Below are lattice parameter c, density of states near the Fermi level and mean nearest-neighbour distance for 15 crystals of the WC type, as obtained from calculations with LAK in VASP.

```
crystal   c (Å)  DOS within 0.2 eV of the Fermi level (states/eV per atom)  mean nearest-neighbour distance (Å)
LuHf     5.3277                                                       1.10                                3.301
ZrHf     5.1766                                                       0.68                                3.207
NbAl     4.6731                                                       0.53                                2.895
ZrSe     3.6691                                                       0.09                                2.782
MoSb     3.6075                                                       0.42                                2.760
HfSe     3.6402                                                       0.07                                2.739
TiSe     3.4136                                                       0.19                                2.625
BeAl     4.0697                                                       0.36                                2.555
WP       3.2020                                                       0.36                                2.466
FeCo     3.9397                                                       1.77                                2.430
TaN      2.9171                                                       0.02                                2.247
MoC      2.8411                                                       0.19                                2.211
WC       2.8463                                                       0.12                                2.207
WN       2.9168                                                       0.50                                2.203
CrN      2.6095                                                       0.74                                2.030
```

Crystals with a larger lattice parameter c tend to have a larger mean nearest-neighbour distance as well. BeAl and MoSb do not follow this tendency. BeAl has the larger lattice parameter c (4.0697 Å against 3.6075 Å), but its mean nearest-neighbour distance is smaller (2.555 Å against 2.760 Å).

The comparison of FeCo with TiSe runs against the tendency too: lattice parameter c is 3.9397 Å for FeCo and 3.4136 Å for TiSe, so FeCo has the larger lattice parameter c, but mean nearest-neighbour distance is 2.430 Å for FeCo and 2.625 Å for TiSe, which makes it smaller for FeCo. The largest mean nearest-neighbour distance in the table belongs to LuHf (3.301 Å), the smallest to CrN (2.030 Å). Replacing one element by the next member of its group does not shift the mean nearest-neighbour distance consistently: TiSe 2.625 Å, ZrSe 2.782 Å, HfSe 2.739 Å.